Calculated volume per atom and density of crystals of two elements

The data set covers 7 crystals of two elements. For each of them the volume per atom and density were calculated in VASP with rev-vdW-DF2, and the results are listed in the table.

```
crystal           volume per atom (Å³)  density (g/cm³)
NbRh (P4/mmm)                    15.57            10.44
Hf2N (P-6m2)                     15.68            13.10
InPd (rock salt)                 20.23             9.08
HfS2 (CdI2 type)                 22.03             6.10
SnS2 (CdI2 type)                 23.14             4.37
AlCl (rock salt)                 27.79             1.86
InAs (wurtzite)                  29.11             5.41
```

Looking at the volume per atom and the density side by side, one tends to fall as the other rises: a larger volume per atom mostly comes with a lower density. One departure from this trend is Hf2N: its volume per atom of 15.68 Å³ is larger than that of NbRh (15.57 Å³), yet its density, 13.10 g/cm³, is higher than the 10.44 g/cm³ of NbRh. The higher density of Hf2N despite its larger volume per atom comes down to atomic mass alone. Its atoms weigh 123.66 u on average, compared with 97.91 u for NbRh, and because density is mean atomic mass over volume per atom, the heavier atoms outweigh the extra room. The volume per atom ranges from 15.57 Å³ for NbRh up to 29.11 Å³ for InAs.